This table gathers 6 films with (001) faces that contain hydrogen and gives the work function and density of states near the Fermi level of each, as PBEsol predicts them in Quantum ESPRESSO.

\begin{tabular}{lrrrr}
\hline
crystal & crystal structure & film & work function (eV) & DOS within 0.2 eV of the Fermi level (states/eV per atom) \\
\hline
Nb2HF(001) & – & 8 Å, F at the surface & 5.149 & 1.087 \\
NbH(001) & – & 8 Å, H at the surface & 3.800 & 0.825 \\
Nb2HCl(001) & – & 8 Å, Cl at the surface & 4.150 & 1.137 \\
NaLi3HN(001) & – & 10 Å, Na at the surface & 2.400 & 0.325 \\
Nb2HBr(001) & – & 8 Å, Br at the surface & 3.815 & 1.106 \\
Li4RhH4(001) & I4/m & 4.1 Å & 3.076 & 0.240 \\
\hline
\end{tabular}

Nb2HF(001) has the largest work function in the table, 5.149 eV, while NaLi3HN(001) has the smallest, 2.400 eV. Where the work function is larger, the density of states near the Fermi level tends to be higher too. Compare Nb2HF(001) with Nb2HCl(001). The work function is larger for Nb2HF(001), 5.149 eV against 4.150 eV, and still the density of states near the Fermi level of Nb2HF(001) is lower: 1.087 states/eV per atom against 1.137 states/eV per atom.